Crystals of two elements: calculated density, density of states near the Fermi level, volume per atom and Fermi velocity

Calculations with r2SCAN+rVV10 in the unnamed code supplied the density, density of states near the Fermi level, volume per atom and Fermi velocity shown here for 10 crystals of two elements.

```
crystal     structure  density (g/cm³)  DOS within 0.2 eV of the Fermi level (states/eV per atom)  volume per atom (Å³)  mean Fermi velocity (×10⁵ m/s)
YC2            I4/mmm             4.53                                                      0.241                 13.80                             9.7
NiSi2        fluorite             4.91                                                      0.272                 12.94                             6.6
CoSi2        fluorite             5.12                                                      0.323                 12.46                             7.8
CoGe2        fluorite             7.79                                                      0.427                 14.51                             6.4
GaP         rock salt             5.03                                                      0.503                 16.62                             8.1
GaAs        rock salt             6.43                                                      0.516                 18.68                             9.3
GaSb        rock salt             6.82                                                      0.523                 23.30                            11.7
GaBi        rock salt             9.01                                                      0.546                 25.68                            12.6
Te2C        CdI2 type             7.03                                                      0.597                 21.05                             7.1
Al2Co    antifluorite             4.26                                                      0.603                 14.66                             5.9
```

Among all entries, GaBi shows the largest volume per atom (25.68 Å³) and CoSi2 the smallest (12.46 Å³). Crystals with a larger volume per atom mostly have a higher density of states near the Fermi level as well, though not without exceptions. GaSb and Al2Co run against this tendency: GaSb has the larger volume per atom of the two (23.30 Å³ against 14.66 Å³), yet its density of states near the Fermi level is lower (0.523 states/eV per atom against 0.603 states/eV per atom). Crystals that contain gallium, 4 in all, reach a mean volume per atom of 21.07 Å³. The remaining ones come to 14.90 Å³.